Distance to the site's neighbours, maximum gap near the Fermi level and maximum atomic spin moment in a set of titanium-doped crystals

The following table covers 12 titanium-doped crystals. Their distance to the site's neighbours, maximum gap near the Fermi level and maximum atomic spin moment are not measured values but results of PBEsol calculations that I carried out with VASP.

| crystal | crystal structure | defect | mean distance to neighbours (Å) | max. gap near the Fermi level (eV) | max. spin moment of an atom (μB) |
|---|---|---|---|---|---|
| AlAgS2 | I-42d | Ti-doped, cell of 32 atoms | 2.3321 | 1.54 | 0.787 |
| Sc2AlInO6 | R3 | Ti-doped, cell of 40 atoms | 2.0571 | 3.70 | 0.743 |
| Sc2Si2O7 | C2/m | Ti-doped, cell of 33 atoms | 2.0618 | 3.60 | 0.825 |
| Al3AsP2 | P3m1 | Ti-doped, cell of 24 atoms | 2.4177 | 0.83 | 0.710 |
| LaCrO3 | R-3c | Ti-doped, cell of 40 atoms | 1.9691 | 0.94 | 2.574 |
| Ga2InAs3 | I-4m2 | Ti-doped, cell of 30 atoms | 2.4836 | 0.57 | 0.691 |
| GaInP2 | R3m | Ti-doped, cell of 28 atoms | 2.3884 | 1.04 | 0.627 |
| MgScSe2I | I-4m2 | Ti-doped, cell of 25 atoms | 2.4464 | 1.42 | 0.748 |
| LiV2O5 | Pnma | Ti-doped, cell of 32 atoms | 1.7290 | 1.87 | 0.806 |
| ScAlO3 | R3c | Ti-doped, cell of 40 atoms | 2.0693 | 3.78 | 0.828 |
| AlFeBi2O6 | R3 | Ti-doped, cell of 40 atoms | 2.0353 | 0.78 | 3.895 |
| BiSb3Te6 | – | Ti-doped, sheet, cell of 20 atoms | 2.8208 | 0.61 | 0.655 |

Crystals with a larger maximum atomic spin moment mostly have a smaller distance to the site's neighbours. The tendency does not hold for Ti-doped AlAgS2 and Ti-doped Sc2AlInO6. The maximum atomic spin moment is 0.787 μB for Ti-doped AlAgS2 and 0.743 μB for Ti-doped Sc2AlInO6, so it is larger for Ti-doped AlAgS2, whereas the distance to the site's neighbours of Ti-doped AlAgS2 (2.3321 Å) is larger than that of Ti-doped Sc2AlInO6 (2.0571 Å). Crystals that contain oxygen, of which there are 6, average 1.9869 Å in distance to the site's neighbours, while the others average 2.4815 Å. Among these crystals, the distance to the site's neighbours reaches its maximum of 2.8208 Å for Ti-doped BiSb3Te6 and its minimum of 1.7290 Å for Ti-doped LiV2O5.